This table reports calculated Fermi velocity and maximum atomic spin moment for 6 crystals that contain chromium. The calculations were made with PBE in VASP 6.6.1. I obtained the mean atomic mass from the formula, not from the calculations.

\begin{tabular}{lrrr}
\hline
crystal & mean Fermi velocity (×10⁵ m/s) & max. spin moment of an atom (μB) & mean atomic mass (u) \\
\hline
CrFeNi2 (P4mm) & 2.8 & 2.224 & 56 \\
CrAuS2 (R-3m) & 2.8 & 2.906 & 78 \\
CrWSb2 (P-6m2) & 2.9 & 2.828 & 120 \\
CrCdTe2 (R3m) & 3.3 & 3.682 & 105 \\
CrGeTe2 (P-3m1) & 4.9 & 3.606 & 95 \\
MnCrSe2 (P4/mmm) & 5.5 & 4.198 & 66 \\
\hline
\end{tabular}

As a tendency, the Fermi velocity and the maximum atomic spin moment rise together: the crystals whose Fermi velocity is higher are mostly those whose maximum atomic spin moment is larger. CrWSb2 does not fit this tendency: its Fermi velocity is higher than that of CrAuS2 (2.9 ×10⁵ m/s against 2.8 ×10⁵ m/s), yet its maximum atomic spin moment is smaller (2.828 μB against 2.906 μB). The maximum atomic spin moment ranges from 2.224 μB for CrFeNi2 to 4.198 μB for MnCrSe2.